For 13 crystals that contain titanium, the longitudinal speed of sound and volume per atom were calculated with MACE-MPA-0, using MACE, and are listed below. The mean atomic mass requires no calculation. It is fixed by the formula.

| crystal | structure | longitudinal speed of sound (km/s) | mean atomic mass (u) | volume per atom (Å³) |
|---|---|---|---|---|
| HfTiGe2 | Pmma | 4.37 | 93 | 17.56 |
| TiPdPt2 | P4mm | 4.41 | 136 | 15.47 |
| TiAlRu | I4mm | 6.07 | 59 | 14.85 |
| TiGe3N4O2 | P1 | 4.98 | 35 | 14.71 |
| Ti4Ni3RuSi4 | Pm | 6.80 | 48 | 13.61 |
| TiFeNi3Pt3 | P-4m2 | 5.14 | 108 | 13.45 |
| Sr2HfTiO6 | Amm2 | 6.24 | 50 | 13.44 |
| TiAl2Mo3C2 | P3m1 | 7.10 | 52 | 13.31 |
| TiAlCo2 | P4/mmm | 6.64 | 48 | 12.45 |
| TiO2 | C2/m | 8.28 | 27 | 12.31 |
| Hf2Ti2NbN5 | Cm | 6.63 | 62 | 10.79 |
| TiNb3N4 | Pm-3m | 7.50 | 48 | 10.66 |
| Ti2NbN3 | Immm | 8.29 | 38 | 9.98 |

Ordering the crystals by volume per atom shows that the longitudinal speed of sound is generally lower where the volume per atom is larger. TiAl2Mo3C2 and Hf2Ti2NbN5 depart from this tendency. The volume per atom of TiAl2Mo3C2 is larger (13.31 Å³ against 10.79 Å³), but its longitudinal speed of sound is higher (7.10 km/s against 6.63 km/s). The comparison of Ti4Ni3RuSi4 with Sr2HfTiO6 gives a further exception. Although the volume per atom of Ti4Ni3RuSi4 is larger (13.61 Å³ against 13.44 Å³), its longitudinal speed of sound is higher than that of Sr2HfTiO6 (6.80 km/s against 6.24 km/s). The 3 crystals that contain niobium have a mean longitudinal speed of sound of 7.47 km/s, the others a mean of 6.00 km/s.